The table lists the formation energy, band gap and density of 8 crystals that contain oxygen, calculated with rSCAN in VASP.

```
crystal,formation energy (eV/atom),band gap (eV),density (g/cm³)
MgO (rock salt),-3.0608,5.8,3.65
Al2O3 (R3m),-3.2932,5.1,3.77
K2MgC2O6 (R-3m),-2.0980,4.8,2.83
BaHf2PbO6 (Amm2),-3.3090,4.2,9.29
MgZnMo2O8 (P2),-2.2986,2.7,5.24
BaTiO3 (P4mm),-3.4220,2.2,5.94
KNbO3 (cubic perovskite),-2.6941,1.8,4.58
HgPt3O6 (Cmmm),-0.6608,0.3,12.21
```

There is a general tendency for the density to be lower where the band gap is larger. Compare BaHf2PbO6 (band gap 4.2 eV, density 9.29 g/cm³) with KNbO3 (band gap 1.8 eV, density 4.58 g/cm³). The band gap is larger for BaHf2PbO6, but the density is higher, contrary to the tendency. HgPt3O6 has the highest density in the table (12.21 g/cm³). The lowest density is found for K2MgC2O6 (2.83 g/cm³).